This table summarises the ionisation energy and electron affinity of 7 films that contain tin. Each value comes from an HSE06 calculation run in the unnamed plane-wave code. The crystal structures were relaxed beforehand with r2SCAN.

```
crystal          crystal structure              film  ionisation energy (eV)  electron affinity (eV)
IrSnSe(100)                 P2_1/c            11.8 Å                   4.325                    3.82
Si2GeSn(11-20)                 R3m  10.3 Å, H-capped                   4.836                    3.19
BeAg2SnSe4(100)                I-4             8.8 Å                   5.426                    3.67
BeSnSb2(110)                 I-42d            14.9 Å                   4.851                    4.41
CdSn4Se5(100)                 I4/m             9.3 Å                   4.691                    3.47
Cu2SnTe3(010)                 Imm2             6.4 Å                   5.155                    4.65
SnPbSe2(11-20)                R-3m            17.3 Å                   4.661                    3.68
```

There is no obvious connection between the electron affinity and the ionisation energy of these crystals. Cu2SnTe3(010) tops the table for electron affinity with 4.65 eV, while Si2GeSn(11-20) comes last with 3.19 eV.